The table below lists the minimum optical phonon frequency and density of 18 crystals of space group Pmm2, as calculated with PBEsol in CP2K. The column of mean atomic mass followed from the formula alone and was not part of the calculated results.

| crystal | min. optical phonon at Γ (cm⁻¹) | density (g/cm³) | mean atomic mass (u) |
|---|---|---|---|
| TiVN2 | 257.3 | 5.869 | 31.71 |
| TiMoN2 | 258.7 | 7.354 | 42.96 |
| NbVN2 | 265.7 | 7.437 | 42.97 |
| Si4Ge3Sn | 65.3 | 3.993 | 56.12 |
| AlInAsP | 76.0 | 4.205 | 61.92 |
| TiWC2 | 151.7 | 10.174 | 63.93 |
| VWN2 | 220.7 | 11.805 | 65.70 |
| LiInTeO | 57.9 | 5.175 | 66.34 |
| NiPdSiGe | 99.0 | 8.038 | 66.46 |
| Ga3AlAs4 | -140.4 | 4.782 | 66.98 |
| ScCuTeS | 85.9 | 5.334 | 67.04 |
| ZrHfSe2O2 | 53.8 | 6.491 | 76.61 |
| WMoN2 | 110.3 | 12.714 | 76.95 |
| AlInSbAs | 52.2 | 4.815 | 84.62 |
| CaPbPBr | -27.7 | 3.944 | 89.54 |
| SrPbPBr | -28.9 | 4.122 | 101.42 |
| BaPbPBr | -34.6 | 4.320 | 113.85 |
| Ge2SnPb | 20.7 | 6.213 | 117.79 |

Crystals with a higher mean atomic mass tended to have a lower minimum optical phonon frequency. This tendency did not hold for WMoN2 and LiInTeO. Although WMoN2 had the higher mean atomic mass (76.95 u against 66.34 u), its minimum optical phonon frequency of 110.3 cm⁻¹ was higher than the 57.9 cm⁻¹ of LiInTeO. A mean minimum optical phonon frequency of 247.9 cm⁻¹ was found for the 3 crystals that contain vanadium, against 53.3 cm⁻¹ for the rest. The highest minimum optical phonon frequency in the table was that of NbVN2 (265.7 cm⁻¹), and the lowest was that of Ga3AlAs4 (-140.4 cm⁻¹).

Where the table gave a phonon frequency below zero, this was to be read as an imaginary frequency, and it showed that the structure was unstable in this form.